For 12 films with (100) faces, the ionisation energy, electron affinity and band gap were obtained from HSE06@PBE calculations carried out in GPAW 26.7.0, and the results are compiled below. The crystal structures were not relaxed in these calculations but taken from a prior relaxation with r2SCAN.

<table>
<tr><th>crystal</th><th>crystal structure</th><th>film</th><th>ionisation energy (eV)</th><th>electron affinity (eV)</th><th>band gap (eV)</th></tr>
<tr><td>SnO2(100)</td><td>rutile</td><td>12.1 Å</td><td>9.294</td><td>6.30</td><td>3.0</td></tr>
<tr><td>GeO2(100)</td><td>rutile</td><td>8.9 Å</td><td>9.792</td><td>5.75</td><td>4.0</td></tr>
<tr><td>AlInAsP(100)</td><td>Pmn2_1</td><td>10.2 Å</td><td>5.739</td><td>4.00</td><td>1.7</td></tr>
<tr><td>CdBiS2Br(100)</td><td>C2/m</td><td>13.3 Å</td><td>5.743</td><td>3.99</td><td>1.8</td></tr>
<tr><td>Cd2SeS(100)</td><td>Pmn2_1</td><td>6.3 Å</td><td>6.361</td><td>3.94</td><td>2.4</td></tr>
<tr><td>GaAlAs2(100)</td><td>Pmn2_1</td><td>8.0 Å</td><td>5.560</td><td>3.81</td><td>1.7</td></tr>
<tr><td>Zn2CdSeS2(100)</td><td>I-4m2</td><td>7.9 Å</td><td>6.533</td><td>3.72</td><td>2.8</td></tr>
<tr><td>ZrSO(100)</td><td>P4/nmm</td><td>5.4 Å</td><td>6.204</td><td>3.48</td><td>2.7</td></tr>
<tr><td>SiO2(100)</td><td>rutile</td><td>6.3 Å</td><td>10.082</td><td>3.38</td><td>6.7</td></tr>
<tr><td>Si3Ge(100)</td><td>Pmn2_1</td><td>3.9 Å, H-capped</td><td>6.002</td><td>2.33</td><td>3.7</td></tr>
<tr><td>CsAuO(100)</td><td>Cmcm</td><td>8.7 Å</td><td>3.774</td><td>1.66</td><td>2.1</td></tr>
<tr><td>RbO(100)</td><td>Immm</td><td>8.3 Å</td><td>3.241</td><td>0.84</td><td>2.4</td></tr>
</table>

As a general tendency, crystals whose band gap is larger also have a higher ionisation energy. One counterexample is found in RbO(100), whose band gap is larger than that of AlInAsP(100) (2.4 eV against 1.7 eV) while its ionisation energy is lower (3.241 eV against 5.739 eV). The trend is also broken by Si3Ge(100) and Cd2SeS(100), since the band gap of Si3Ge(100) (3.7 eV) is larger than that of Cd2SeS(100) (2.4 eV), while the ionisation energy of Si3Ge(100) (6.002 eV) is lower than that of Cd2SeS(100) (6.361 eV).